# Computed minimum direct gap, ionisation energy and electron affinity, films that contain lanthanum

The data set covers 8 films that contain lanthanum. Their minimum direct gap, ionisation energy and electron affinity are computed values, from LDA calculations run in CP2K. Geometry relaxation was done separately with r2SCAN, and the resulting structures were used as they stood.

```
crystal           crystal structure   film  minimum direct gap (eV)  ionisation energy (eV)  electron affinity (eV)
LaVO4(110)                 I4_1/amd  7.9 Å                     2.77                   7.318                     4.5
La2SbTe3(100)                P4/nmm  8.8 Å                     0.20                   4.844                     4.6
La2ZnNiO6(11-20)                R-3  8.2 Å                     0.44                   6.323                     5.9
LaSO(110)                      Cmce  8.0 Å                     1.90                   3.841                     2.1
LaCuSO(100)                  P4/nmm  7.9 Å                     1.81                   4.167                     2.5
LaCO(010)                      C2/m  4.0 Å                     3.65                   5.193                     1.7
LaSeF(11-20)               P6_3/mmc  6.3 Å                     1.82                   4.849                     3.0
La2SO2(11-20)                 P-3m1  4.0 Å                     2.83                   4.763                     2.1
```

The largest minimum direct gap in the table belongs to LaCO(010) (3.65 eV), and the smallest to La2SbTe3(100) (0.20 eV). In most cases, the entries with a larger electron affinity are those with a smaller minimum direct gap. LaVO4(110) and LaCuSO(100) go against this tendency. The electron affinity of LaVO4(110) is larger (4.5 eV compared with 2.5 eV), but its minimum direct gap, at 2.77 eV, is larger than the 1.81 eV of LaCuSO(100).